# Results for crystals that contain tantalum: mean nearest-neighbour distance and density

Here the calculated mean nearest-neighbour distance and density are shown for 14 crystals that contain tantalum. The values come from r2SCAN calculations carried out in the unnamed plane-wave code. Unlike the other columns, the mean atomic mass needs no calculation, since it is fixed by the formula alone.

<table>
<tr><th>crystal</th><th>structure</th><th>mean nearest-neighbour distance (Å)</th><th>density (g/cm³)</th><th>mean atomic mass (u)</th></tr>
<tr><td>TaNb2W</td><td>F-43m</td><td>2.825</td><td>13.2</td><td>137.65</td></tr>
<tr><td>TaNbMo</td><td>I4mm</td><td>2.771</td><td>12.0</td><td>123.27</td></tr>
<tr><td>Ta3Mo2</td><td>I4/mmm</td><td>2.767</td><td>14.4</td><td>146.95</td></tr>
<tr><td>TaW2Mo</td><td>Heusler</td><td>2.763</td><td>16.5</td><td>161.15</td></tr>
<tr><td>TiTaMo2</td><td>Heusler</td><td>2.760</td><td>10.8</td><td>105.18</td></tr>
<tr><td>TaW6</td><td>C2/m</td><td>2.740</td><td>18.9</td><td>183.43</td></tr>
<tr><td>Ti6TaCu4Mo</td><td>I4/mmm</td><td>2.686</td><td>7.5</td><td>68.19</td></tr>
<tr><td>TaCu3Se3S</td><td>R3m</td><td>2.364</td><td>6.0</td><td>80.07</td></tr>
<tr><td>Hf2TaNbC4</td><td>C2/m</td><td>2.258</td><td>12.0</td><td>84.86</td></tr>
<tr><td>Ta3Nb4VC8</td><td>Cm</td><td>2.206</td><td>9.8</td><td>66.34</td></tr>
<tr><td>TaNb3N4</td><td>P-6m2</td><td>2.206</td><td>10.1</td><td>64.46</td></tr>
<tr><td>Ta5B6</td><td>Cmmm</td><td>2.092</td><td>13.8</td><td>88.15</td></tr>
<tr><td>TaBiO4</td><td>Cmmm</td><td>2.039</td><td>8.9</td><td>75.65</td></tr>
<tr><td>TiTa2CrO8</td><td>Imm2</td><td>1.970</td><td>7.4</td><td>49.15</td></tr>
</table>

Across most of the table, the crystals with a larger mean nearest-neighbour distance are also the ones with a higher mean atomic mass. One exception is TaNbMo compared with TaW6: its mean nearest-neighbour distance is larger, 2.771 Å against 2.740 Å, but its mean atomic mass of 123.27 u is lower than the 183.43 u of TaW6.

Ti6TaCu4Mo and Ta5B6 also depart from the tendency: the mean nearest-neighbour distance is larger for Ti6TaCu4Mo (2.686 Å) than for Ta5B6 (2.092 Å), whereas the mean atomic mass is lower for Ti6TaCu4Mo (68.19 u) than for Ta5B6 (88.15 u). For TiTaMo2 the mean nearest-neighbour distance is 2.760 Å, and for TaW6 it is 2.740 Å, which is almost the same. The mean atomic mass, on the other hand, is 105.18 u for TiTaMo2 and 183.43 u for TaW6. Looking at the mean nearest-neighbour distance column, TaNb2W comes out on top with 2.825 Å and TiTa2CrO8 at the bottom with 1.970 Å.